Calculated effective hole mass and effective electron mass for 12 crystals of three elements. Method N12, program VASP.

```
crystal,structure,hole mass (mₑ),electron mass (mₑ)
MgSiO3,R3c,1.8,0.5
KTlO,C2/m,1.7,0.4
MgHgS2,R-3m,1.0,0.3
CaSiO3,cubic perovskite,0.9,0.4
AlAuS2,I-42d,0.8,0.2
LuAuO2,P6_3/mmc,0.8,0.6
BaPdTe,I4_1md,0.5,0.1
LiGaSe2,I-42d,0.5,0.3
Ga6AsN5,P31m,0.4,0.1
MgZn5Se6,Pmm2,0.3,0.1
MgZn5Te6,Pmm2,0.2,0.1
MgHgTe2,I-42d,0.2,0.1
```

Crystals that contain oxygen: 4, mean effective hole mass 1.3 mₑ. All others: mean 0.5 mₑ. In most rows a larger effective hole mass goes with a larger effective electron mass. KTlO vs LuAuO2: the effective hole mass of KTlO is larger (1.7 mₑ vs 0.8 mₑ), its effective electron mass smaller (0.4 mₑ vs 0.6 mₑ). Contrary to the trend.